**Data memo: density and volume per atom of crystals of the CsCl type**

Scope: 15 crystals of the CsCl type. Quantities: density and volume per atom. Method: AM05, run in SIESTA. Unlike the other columns, the mean atomic mass is fixed by the formula alone.

| crystal | density (g/cm³) | volume per atom (Å³) | mean atomic mass (u) |
|---|---|---|---|
| AlRu | 8.08 | 13.2 | 64 |
| ScAg | 6.55 | 19.4 | 76 |
| RuSi | 8.70 | 12.3 | 65 |
| InCu | 8.75 | 16.9 | 89 |
| LaZn | 6.76 | 25.1 | 102 |
| NaAg | 4.98 | 21.8 | 65 |
| LaHg | 10.02 | 28.1 | 170 |
| CsCl | 3.97 | 35.2 | 84 |
| MgIn | 4.97 | 23.2 | 70 |
| ZnAg | 9.58 | 15.0 | 87 |
| ScCu | 5.52 | 16.3 | 54 |
| NbMo | 9.60 | 16.3 | 94 |
| ScPt | 11.52 | 17.3 | 120 |
| NaZn | 3.35 | 21.9 | 44 |
| LiAg | 6.28 | 15.2 | 57 |

As a rule, the mean atomic mass is higher for the crystals whose density is higher. The tendency does not hold for AlRu and CsCl. Although AlRu has the higher density, 8.08 g/cm³ against 3.97 g/cm³, its mean atomic mass of 64 u is lower than the 84 u of CsCl. Volume per atom: 35.2 Å³ for CsCl, 13.2 Å³ for AlRu. This explains why CsCl is less dense than AlRu despite its heavier atoms, as density equals mean atomic mass over volume per atom.